**Results: energy above the bulk and mean nearest-neighbour distance of sheets that contain tin**

All 13 sheets that contain tin in the table were calculated in SevenNet 0.13.0 with SevenNet-l3i5+D3(BJ), and the energy above the bulk and mean nearest-neighbour distance given are the resulting values.

\begin{tabular}{lrrr}
\hline
crystal & form & energy above the bulk (J/m²) & mean nearest-neighbour distance (Å) \\
\hline
HfSn2Se5S & 2 layers & 0.364 & 2.651 \\
GeSnBi4Te8 & 2 layers & 0.485 & 3.028 \\
SnPb3O4 & single layer & 0.426 & 2.223 \\
ZnSn5O6 & single layer & 0.402 & 2.154 \\
Sn3Se2S4 & single layer & 0.334 & 2.611 \\
Sn4SeS7 & single layer & 0.333 & 2.591 \\
SnSb2Te2Se2 & 2 layers & 0.456 & 2.921 \\
ZnSnSe2 & single layer & 0.361 & 2.555 \\
SnSeS & 2 layers & 0.349 & 2.635 \\
MgSn3O4 & single layer & 0.366 & 2.117 \\
SnO2 & 3 layers & 0.344 & 2.118 \\
SnS2 & 2 layers & 0.327 & 2.581 \\
Hf2SnS6 & 2 layers & 0.380 & 2.548 \\
\hline
\end{tabular}

Across these crystals, the mean nearest-neighbour distance and the energy above the bulk do not appear to be related in any obvious way. In this set, SnS2 has the lowest energy above the bulk, at 0.327 J/m², and GeSnBi4Te8 the highest energy above the bulk, at 0.485 J/m².